### Point defects in crystals that contain selenium, calculated gap between filled and empty levels and outward shift of the neighbours

For 9 point defects in crystals that contain selenium, the gap between filled and empty levels and outward shift of the neighbours below were calculated with PBEsol using VASP.

| crystal | crystal structure | defect | gap between filled and empty levels (eV) | mean outward shift of neighbours (Å) |
|---|---|---|---|---|
| Sb4Te3Se2S | – | Te-on-Se antisite (6-fold site), sheet, cell of 20 atoms | 0.73 | 0.1 |
| Cu3PSe4 | Pmn2_1 | Se vacancy (site 3 of 3), cell of 31 atoms | 0.13 | 0.4 |
| Sb2Se3 | – | Se-on-Sb antisite (6-fold site), sheet, cell of 30 atoms | 0.00 | -0.2 |
| BaCu2Se2 | I4/mmm | Cu-on-Se antisite, cell of 25 atoms | 0.00 | -0.3 |
| InAgSe2 | I-42d | Ag vacancy, cell of 31 atoms | 0.00 | -0.2 |
| ZnCdSe2 | P3m1 | Cd vacancy (site 1 of 2), cell of 31 atoms | 0.00 | -0.3 |
| Sn2TeSe | R-3m | Se vacancy, cell of 27 atoms | 0.00 | -0.2 |
| Zn6SeS5 | P3m1 | Zn vacancy (site 6 of 6), cell of 35 atoms | 0.00 | -0.1 |
| Sn3SeS2 | P-3m1 | Sn-on-S antisite, cell of 24 atoms | 0.00 | 0.0 |

A larger gap between filled and empty levels tends to go with a larger outward shift of the neighbours. The Te-on-Se antisite in Sb4Te3Se2S is an exception: its gap between filled and empty levels is larger than that of the Se vacancy in Cu3PSe4 (0.73 eV against 0.13 eV), yet its outward shift of the neighbours is smaller (0.1 Å against 0.4 Å).